The table lists the Fermi velocity and maximum atomic spin moment of 9 crystals that contain rhodium, calculated with vdW-DF-cx in SIESTA. These calculations start from structures relaxed with another method, PBEsol.

```
crystal  structure  mean Fermi velocity (×10⁵ m/s)  max. spin moment of an atom (μB)
Co2RhMo       P3m1                           3.183                             1.552
CoRh          C2/m                           2.741                             1.386
CoRh     CsCl type                           2.771                             1.977
Co2NiRh       P3m1                           2.743                             1.676
CoRh          R-3m                           3.514                             1.636
CoRh       WC type                           3.171                             1.710
Co2RhRu       P3m1                           3.620                             1.586
Co3Rh         R-3m                           2.764                             1.644
Co2RhIr       P3m1                           3.506                             1.639
```

Across the table, knowing the Fermi velocity of a crystal says little about its maximum atomic spin moment. The maximum atomic spin moment ranges from 1.386 μB for CoRh (C2/m) to 1.977 μB for CoRh (CsCl type).